For each of 8 point defects in crystals that contain zinc, the distance to the site's neighbours, density of states near the Fermi level and change in volume per atom were calculated using PBE as implemented in the unnamed plane-wave code, and the results are collected in the following table.

| crystal | crystal structure | defect | mean distance to neighbours (Å) | DOS within 0.4 eV of the Fermi level (states/eV per atom) | change in volume (%) |
|---|---|---|---|---|---|
| CaZn2Sb2 | P-3m1 | In-doped, cell of 30 atoms | 2.8961 | 0.135 | 1.8 |
| TaZnB4 | Pmmm | 3.12% C | 1.6792 | 0.179 | −0.1 |
| Ca3ZnCu2O6 | P2/m | 8.33% N | 1.9014 | 0.267 | 0.7 |
| Zn2NiPd | Pmmm | Au-doped, cell of 32 atoms | 2.7366 | 0.330 | 0.8 |
| Zn3Sn | Pmmn | 16.7% Ga | 2.8981 | 0.365 | 2.7 |
| ScZnSi | P-6m2 | 25% Ti | 2.8714 | 0.433 | −3.1 |
| Y2ZnPt | P4/mmm | 25% Ga | 3.2853 | 0.605 | −0.2 |
| LaZn | CsCl type | Sr-doped, cell of 32 atoms | 3.3144 | 0.978 | 0.6 |

- Across the table, the density of states near the Fermi level is highest for Sr-doped LaZn (0.978 states/eV per atom) and lowest for In-doped CaZn2Sb2 (0.135 states/eV per atom).
- As a rule, though not in every case, the distance to the site's neighbours is larger for crystals whose density of states near the Fermi level is higher.
- Ca3ZnCu2O6 with 8.33% N and In-doped CaZn2Sb2 depart from this trend: Ca3ZnCu2O6 with 8.33% N has the higher density of states near the Fermi level (0.267 states/eV per atom against 0.135 states/eV per atom), yet its distance to the site's neighbours is smaller (1.9014 Å against 2.8961 Å).